### Band gap and formation energy of crystals that contain phosphorus

We report the band gap and formation energy of 9 crystals that contain phosphorus. The values were obtained from PBE+D4 calculations in CP2K. The column for mean atomic mass is derived from the formula, not from the calculations.

| crystal | structure | mean atomic mass (u) | band gap (eV) | formation energy (eV/atom) |
|---|---|---|---|---|
| Ba3BiP | P6_3/mmc | 130.39 | 0.00 | -0.86 |
| Ba6Bi2PN | P-3m1 | 128.69 | 0.35 | -0.84 |
| Li3PSe4 | I-42m | 45.96 | 1.74 | -0.71 |
| Ga4As2PN | I-4 | 59.21 | 0.42 | -0.32 |
| Al2In2SbAs2P | Pmm2 | 73.27 | 0.53 | -0.24 |
| In6Sb3AsP2 | Pmm2 | 99.26 | 0.00 | -0.09 |
| Ga3SbPN | Imm2 | 62.65 | 0.00 | -0.08 |
| AgP2 | P2_1/c | 56.61 | 0.52 | -0.04 |
| In3SbPN | Imm2 | 85.20 | 0.00 | 0.09 |

For the 4 crystals that contain antimony, the mean band gap is 0.13 eV. The remaining crystals average 0.61 eV. Crystals with a higher mean atomic mass tend to have a smaller band gap. The tendency does not hold for Ba6Bi2PN and Ga3SbPN. Although Ba6Bi2PN has a higher mean atomic mass, 128.69 u compared with 62.65 u, its band gap of 0.35 eV is larger than the 0.00 eV of Ga3SbPN.

As is usual for PBE+D4, the calculated band gaps tend to be smaller than measured ones.